Maximum zone-centre phonon frequency without LO shift, elastic constant C12 and transverse speed of sound of crystals that contain potassium

The following table gives calculated maximum zone-centre phonon frequency without LO shift, elastic constant C12 and transverse speed of sound for 19 crystals that contain potassium. The calculations used PET-OMAD-S and were carried out with UPET.

```json
[
  {"crystal": "KCuP (P6_3/mmc)", "max. phonon at Γ, no LO shift (cm⁻¹)": 333, "C12 (GPa)": 73, "transverse speed of sound (km/s)": 2.3},
  {"crystal": "K2TaVO6 (Fm-3m)", "max. phonon at Γ, no LO shift (cm⁻¹)": 865, "C12 (GPa)": 92, "transverse speed of sound (km/s)": 4.6},
  {"crystal": "KZnSb (P4/nmm)", "max. phonon at Γ, no LO shift (cm⁻¹)": 173, "C12 (GPa)": 12, "transverse speed of sound (km/s)": 1.8},
  {"crystal": "KLi2Sb (Heusler)", "max. phonon at Γ, no LO shift (cm⁻¹)": 248, "C12 (GPa)": 11, "transverse speed of sound (km/s)": 2.1},
  {"crystal": "KMgBi (P4/nmm)", "max. phonon at Γ, no LO shift (cm⁻¹)": 240, "C12 (GPa)": 9, "transverse speed of sound (km/s)": 1.7},
  {"crystal": "K4CdP2 (R-3m)", "max. phonon at Γ, no LO shift (cm⁻¹)": 345, "C12 (GPa)": 10, "transverse speed of sound (km/s)": 1.9},
  {"crystal": "K3SbS3 (R3c)", "max. phonon at Γ, no LO shift (cm⁻¹)": 320, "C12 (GPa)": 16, "transverse speed of sound (km/s)": 1.9},
  {"crystal": "KScO2 (R-3m)", "max. phonon at Γ, no LO shift (cm⁻¹)": 514, "C12 (GPa)": 62, "transverse speed of sound (km/s)": 4.2},
  {"crystal": "KNaTe (P4/nmm)", "max. phonon at Γ, no LO shift (cm⁻¹)": 185, "C12 (GPa)": 6, "transverse speed of sound (km/s)": 1.7},
  {"crystal": "KHgAs (P6_3/mmc)", "max. phonon at Γ, no LO shift (cm⁻¹)": 167, "C12 (GPa)": 34, "transverse speed of sound (km/s)": 1.7},
  {"crystal": "KBr (rock salt)", "max. phonon at Γ, no LO shift (cm⁻¹)": 109, "C12 (GPa)": 5, "transverse speed of sound (km/s)": 1.7},
  {"crystal": "KHgBr3 (cubic perovskite)", "max. phonon at Γ, no LO shift (cm⁻¹)": 158, "C12 (GPa)": 19, "transverse speed of sound (km/s)": 1.3},
  {"crystal": "RbKH2 (P4/mmm)", "max. phonon at Γ, no LO shift (cm⁻¹)": 730, "C12 (GPa)": 10, "transverse speed of sound (km/s)": 2.1},
  {"crystal": "K2Se (antifluorite)", "max. phonon at Γ, no LO shift (cm⁻¹)": 119, "C12 (GPa)": 10, "transverse speed of sound (km/s)": 1.8},
  {"crystal": "KMgSb (P4/nmm)", "max. phonon at Γ, no LO shift (cm⁻¹)": 259, "C12 (GPa)": 9, "transverse speed of sound (km/s)": 2.1},
  {"crystal": "K4PbTe3 (I4/mcm)", "max. phonon at Γ, no LO shift (cm⁻¹)": 168, "C12 (GPa)": 13, "transverse speed of sound (km/s)": 1.3},
  {"crystal": "K3Cu3P2 (R-3m)", "max. phonon at Γ, no LO shift (cm⁻¹)": 373, "C12 (GPa)": 14, "transverse speed of sound (km/s)": 1.9},
  {"crystal": "KBrO3 (R3m)", "max. phonon at Γ, no LO shift (cm⁻¹)": 766, "C12 (GPa)": 14, "transverse speed of sound (km/s)": 2.1},
  {"crystal": "KYS2 (R-3m)", "max. phonon at Γ, no LO shift (cm⁻¹)": 266, "C12 (GPa)": 23, "transverse speed of sound (km/s)": 3.0}
]
```

In general, a higher maximum zone-centre phonon frequency without LO shift is accompanied by a higher transverse speed of sound, with some exceptions. K3Cu3P2 and KYS2 run against the tendency: with a maximum zone-centre phonon frequency without LO shift of 373 cm⁻¹ against 266 cm⁻¹, K3Cu3P2 has the higher maximum zone-centre phonon frequency without LO shift, whereas its transverse speed of sound, 1.9 km/s against 3.0 km/s, is lower. Another exception is found for K4CdP2 and KLi2Sb. Of the two, K4CdP2 has the higher maximum zone-centre phonon frequency without LO shift, at 345 cm⁻¹ against 248 cm⁻¹, while its transverse speed of sound (1.9 km/s) is lower than that of KLi2Sb (2.1 km/s). K2TaVO6 shows the highest maximum zone-centre phonon frequency without LO shift in the set, 865 cm⁻¹, while KBr shows the lowest, 109 cm⁻¹. Averaged over the 3 crystals that contain oxygen, the maximum zone-centre phonon frequency without LO shift is 715 cm⁻¹, while the remaining crystals average 262 cm⁻¹.